I calculated the elastic constant C12 and maximum zone-centre phonon frequency without LO shift of 11 crystals that contain phosphorus with PET-OMAD-S, using UPET, and put the results in the table below.

```
crystal    structure  C12 (GPa)  max. phonon at Γ, no LO shift (cm⁻¹)
Ba2SbPS6       Fm-3m      32.80                                309.81
Cd2PCl           R3m      45.46                                304.25
Ga3AsP2         P3m1      45.96                                358.13
Mg2CdAsP        P3m1      54.00                                298.02
Al4As3P        P-43m      54.37                                390.61
Ga2PN            R3m      64.14                                560.93
Nb2BiPS4       P-3m1      65.66                                413.72
Al5InP3N3       P3m1      69.16                                672.18
Si2BP          I-42d      77.07                                764.93
Ga5BP2N4        P3m1     100.25                                883.37
Nb6WP5C2        P3m1     122.35                                567.51
```

As a rough trend, the entries with a higher maximum zone-centre phonon frequency without LO shift also have a higher elastic constant C12. I'd point to Ba2SbPS6 and Mg2CdAsP as one exception. The maximum zone-centre phonon frequency without LO shift is 309.81 cm⁻¹ for Ba2SbPS6 and 298.02 cm⁻¹ for Mg2CdAsP, while the elastic constant C12 is 32.80 GPa for Ba2SbPS6 and 54.00 GPa for Mg2CdAsP, so the elastic constant C12 of Ba2SbPS6 is lower despite its higher maximum zone-centre phonon frequency without LO shift. The 3 crystals that contain nitrogen have a mean maximum zone-centre phonon frequency without LO shift of 705.49 cm⁻¹, the others one of 425.87 cm⁻¹.

Calculations of this kind don't tell you whether all of these crystals can actually be made, and some of them exist only on paper.